## Crystals that contain sulfur compared by minimum direct gaps

Using ABINIT at the G0W0@PBE level, we computed the minimum direct gaps of 12 crystals that contain sulfur. The table collects these results. Each crystal structure was first relaxed with PBEsol, and the calculations started from these geometries. Unlike the other values, the mean atomic mass needs no calculation beyond the formula.

```
crystal     structure  mean atomic mass (u)  minimum direct gap (eV)
Li2S         P6_3/mmc                    15                    5.368
Zn3SeS2          P3m1                    57                    2.412
MgCd2S3          P3m1                    58                    2.657
Mg3Te2S          P3m1                    60                    2.882
Zn2SeS          P-4m2                    60                    2.538
MgCdSeS          P3m1                    62                    2.987
LaYS3            P3m1                    65                    3.114
ZrHfS4           Cmmm                    66                    1.073
CsKS     half-Heusler                    68                    4.106
CdS         rock salt                    72                    2.911
RbAgS          P4/nmm                    75                    1.482
MgPbSeS          P3m1                    86                    2.678
```

Sorting the crystals by minimum direct gap does not bring any order into the mean atomic mass.